Calculated mean nearest-neighbour distance and formation energy for crystals of space group P3m1

All values in the following table come from rev-vdW-DF2 calculations in Quantum ESPRESSO and give the mean nearest-neighbour distance and formation energy of 9 crystals of space group P3m1.

| crystal | mean nearest-neighbour distance (Å) | formation energy (eV/atom) |
|---|---|---|
| GaGe2SbSe5 | 2.7328 | -0.29 |
| SiGe8C7 | 1.9057 | 0.74 |
| ScGaGe2Te5 | 2.8356 | -0.42 |
| ScAuAsCl | 2.5778 | -0.72 |
| Ga3B3As2N4 | 1.9235 | 0.22 |
| Al2CuSnS5 | 2.4502 | -0.77 |
| HfWTe4 | 2.8125 | -0.29 |
| SiGe7C8 | 1.8911 | 0.66 |
| Si3GeC2 | 1.9843 | 0.11 |

The highest formation energy in the table belongs to SiGe8C7 (0.74 eV/atom), and the lowest to Al2CuSnS5 (-0.77 eV/atom). On the whole, the mean nearest-neighbour distance runs against the formation energy: where the formation energy is higher, the mean nearest-neighbour distance tends to be smaller. One exception to this is HfWTe4, which has a higher formation energy than Al2CuSnS5 (-0.29 eV/atom against -0.77 eV/atom), yet its mean nearest-neighbour distance of 2.8125 Å is larger than the 2.4502 Å of Al2CuSnS5.

The calculations cannot confirm that all of these crystals can be produced, and some of them have so far existed only on paper.